The table lists the change in volume per atom and distance to the site's neighbours of 12 scandium-doped crystals, calculated with rVV10 in the unnamed plane-wave code.

```
crystal,crystal structure,defect,change in volume (%),mean distance to neighbours (Å)
WTe2,P6_3/mmc,"Sc-doped, cell of 24 atoms",2.04,2.8761
MoTe2,P6_3/mmc,"Sc-doped, cell of 24 atoms",1.93,2.8702
PtMoTe4,P-6m2,"Sc-doped, cell of 24 atoms",1.38,2.8877
TiTe2,CdI2 type,"Sc-doped, cell of 27 atoms",1.32,2.8908
WMoTe3S,P3m1,"Sc-doped, cell of 24 atoms",1.24,2.8534
WMo3Te6Se2,P3m1,"Sc-doped, cell of 48 atoms",1.19,2.7802
Sb2Te3,R-3m,"Sc-doped, cell of 35 atoms",-0.32,2.9936
Bi4Sb2Te9,C2/m,"Sc-doped, cell of 30 atoms",-0.66,3.0059
Ge2BiSbTe5,R3m,"Sc-doped, cell of 36 atoms",-0.74,3.0031
ThBaBr6,Pmma,"Sc-doped, cell of 32 atoms",-1.18,3.0356
SnSe2,CdI2 type,"Sc-doped, cell of 27 atoms",-1.68,2.7523
SnS2,CdI2 type,"Sc-doped, cell of 27 atoms",-2.08,2.6194
```

In this set, the change in volume per atom did not follow the distance to the site's neighbours in any clear way.